We calculated density and mean nearest-neighbour distance for 19 crystals of space group Fd-3m with MACE-MPA-0, using MACE 0.3.16. The table gives the results.

```
crystal   density (g/cm³)  mean nearest-neighbour distance (Å)
Ta                  15.89                               2.8730
Ta2C                14.97                               2.1725
PtTe2                8.56                               2.7014
La2Hf2O7             7.87                               2.1637
Ta2Sn2O7             7.67                               2.0964
In2CO                7.62                               2.3783
Ta2Mn2O7             6.95                               2.0495
AlAg                 6.51                               2.8171
LiRhO2               5.94                               2.1189
La2Zr2O7             5.90                               2.1887
MnNiO2               5.66                               2.1799
La2Ti2O7             5.60                               2.0777
Zn3O4                5.57                               1.9968
LiTaO3               5.52                               2.1148
CsAlO2               4.59                               2.1861
NaIn                 4.43                               3.2263
Mn3S4                4.08                               2.3232
KFe2S6               3.14                               2.3657
Si3P4                2.86                               2.3256
```

The density ranges from 2.86 g/cm³ for Si3P4 to 15.89 g/cm³ for Ta. There is no evident relation between the mean nearest-neighbour distance and the density among the crystals listed. Ta2C and La2Zr2O7 match closely in mean nearest-neighbour distance, at 2.1725 Å and 2.1887 Å, while their density values, 14.97 g/cm³ and 5.90 g/cm³, are clearly apart.